**Crystals of space group Pmc2_1: volume per atom and formation energy**

The following table contains the volume per atom and formation energy of 18 crystals of space group Pmc2_1. All values are calculated, using r2SCAN in VASP.

```
crystal     volume per atom (Å³)  formation energy (eV/atom)
GaAlN2                     10.91                       -1.18
MgZnSe2                    24.50                       -1.15
HgGeH2O4                    9.81                       -1.09
ScTaGa2Pt2                 16.40                       -0.80
Ti2SiGe                    15.35                       -0.71
Zn2TeSe                    25.55                       -0.68
Rh2SiGe                    14.37                       -0.68
ScTaGa2Pd2                 16.43                       -0.60
TiIrSi2                    14.14                       -0.55
YTaSi2                     17.81                       -0.55
Nb3BC                      12.23                       -0.51
ScTaGa2Ni2                 14.81                       -0.50
CoNi3Si4                   11.79                       -0.48
YTaGe2                     18.98                       -0.43
PdRuGe2                    15.34                       -0.37
HfWSi2                     15.42                       -0.31
Zn3MoN4                    12.48                       -0.25
Si3Ge                      20.68                        0.02
```

Zn2TeSe shows the largest volume per atom, 25.55 Å³, whereas HgGeH2O4 shows the smallest, 9.81 Å³. No clear relation between the formation energy and the volume per atom is apparent in this table. The mean volume per atom is 20.84 Å³ among the 3 crystals that contain zinc and 14.96 Å³ among those that do not. The volume per atom is not monotonic in the series ScTaGa2Ni2 14.81 Å³, ScTaGa2Pd2 16.43 Å³, ScTaGa2Pt2 16.40 Å³, in which one element descends through its group.